### Table of densities of states near the Fermi level, crystals of space group P3m1 that contain chlorine

This table covers 6 crystals of space group P3m1 that contain chlorine. The columns give densities of states near the Fermi level, calculated with r2SCAN+rVV10 in VASP 6.6.1. The crystal structures were relaxed beforehand with PBE+D3(BJ), a different method. No calculation is needed for the mean atomic mass. The formula gives it. Whether all these crystals can be made is not shown by this kind of calculation. Some are known only on paper.

| crystal | mean atomic mass (u) | DOS within 0.2 eV of the Fermi level (states/eV per atom) |
|---|---|---|
| CdHgAsCl | 105.8 | 0.1 |
| AuSbAsCl | 107.3 | 0.4 |
| AgSbI2Cl2 | 92.4 | 0.5 |
| AuSbI2Cl2 | 107.2 | 0.6 |
| NbSbAs2Cl2 | 72.6 | 0.7 |
| TaSbAs2Cl2 | 87.2 | 0.7 |

Crystals with a higher mean atomic mass mostly have a lower density of states near the Fermi level. Compare AuSbAsCl and CdHgAsCl. For AuSbAsCl, the mean atomic mass is 107.3 u, for CdHgAsCl it is 105.8 u. So the mean atomic mass of AuSbAsCl is higher. But the density of states near the Fermi level of AuSbAsCl, 0.4 states/eV per atom, is higher than that of CdHgAsCl, 0.1 states/eV per atom.